### Table of Young's modulus and volume per atom for crystals of space group C2/m that contain nitrogen

For 11 crystals of space group C2/m that contain nitrogen, the Young's modulus and volume per atom were calculated with PET-OMAD-S in UPET and are given in the table.

```
crystal,Young's modulus (GPa),volume per atom (Å³)
ZrTi6N7,380.79,9.66
Hf3Ti2TaN6,378.68,10.58
Sc3Al2N5,378.56,10.08
Sc5Al2N7,375.26,10.38
Zr5CN4,347.53,11.98
Y2Sc5N7,346.32,12.05
Sc5Ga2N7,323.36,10.67
Sc5In2N7,302.27,11.55
YScAl2N4,281.15,10.54
Y6GaInN8,196.24,13.43
MgSnC2N4,75.99,13.17
```

Among these crystals, the Young's modulus is highest for ZrTi6N7 (380.79 GPa) and lowest for MgSnC2N4 (75.99 GPa). The Young's modulus tends to fall as the volume per atom rises across the table. Zr5CN4 and YScAl2N4 are one exception to this tendency: Zr5CN4 has the larger volume per atom (11.98 Å³ against 10.54 Å³), yet its Young's modulus is higher (347.53 GPa against 281.15 GPa).